**Calculated values of maximum atomic spin moment, distance to the site's neighbours, maximum gap near the Fermi level and change in volume per atom for phosphorus-doped crystals that contain oxygen**

Using the unnamed code, r2SCAN+D3(BJ)-ATM calculations were carried out for 12 phosphorus-doped crystals that contain oxygen. The table holds their calculated maximum atomic spin moment, distance to the site's neighbours, maximum gap near the Fermi level and change in volume per atom.

\begin{tabular}{lrrrrrr}
\hline
crystal & crystal structure & defect & max. spin moment of an atom (μB) & mean distance to neighbours (Å) & max. gap near the Fermi level (eV) & change in volume (\%) \\
\hline
LaCO & C2/m & P-doped, cell of 24 atoms & 0.21 & 1.62 & 1.552 & 2.464 \\
MgO & I4/mmm & P-doped, +0.8\% biaxial strain in the (001) plane, cell of 54 atoms & 0.32 & 2.32 & 3.397 & 2.102 \\
Ba2LaSbO6 & R-3 & P-doped, cell of 40 atoms & 0.36 & 2.36 & 2.275 & 3.260 \\
ZnGeO3 & R3c & P-doped, cell of 40 atoms & 0.38 & 2.19 & 1.153 & 4.374 \\
NbAlO4 & C2/m & P-doped, cell of 48 atoms & 0.42 & 2.27 & 1.351 & 2.436 \\
BiVO4 & I4\_1/amd & P-doped, cell of 36 atoms & 0.43 & 2.21 & 1.002 & 5.234 \\
Sr3Al2O6 & I4/mmm & P-doped, cell of 44 atoms & 0.43 & 2.23 & 1.219 & 4.205 \\
BaZrO3 & cubic perovskite & P-doped, cell of 40 atoms & 0.47 & 2.43 & 1.397 & 2.962 \\
TiO2 & Pnma & P-doped, cell of 24 atoms & 0.48 & 2.39 & 0.435 & 5.258 \\
Ba3MoO6 & C2/m & P-doped, cell of 30 atoms & 0.51 & 2.60 & 1.105 & 4.342 \\
Ba2LaTaO6 & R-3 & P-doped, cell of 30 atoms & 0.52 & 2.57 & 0.989 & 3.785 \\
Ba3In2SeO5 & P4/mmm & P-doped, cell of 44 atoms & 0.74 & 3.86 & 0.248 & 0.155 \\
\hline
\end{tabular}

Across the table, the maximum atomic spin moment ranged from 0.21 μB for P-doped LaCO to 0.74 μB for P-doped Ba3In2SeO5. Crystals with a larger maximum atomic spin moment mostly had a smaller maximum gap near the Fermi level.

An exception appeared between P-doped BaZrO3 and P-doped ZnGeO3. The maximum atomic spin moment was 0.47 μB for P-doped BaZrO3 and 0.38 μB for P-doped ZnGeO3, but the maximum gap near the Fermi level was 1.397 eV and 1.153 eV, so the maximum gap near the Fermi level of P-doped BaZrO3 was larger. The 5 crystals that contain barium had a mean maximum atomic spin moment of 0.52 μB. The others had a mean of 0.38 μB.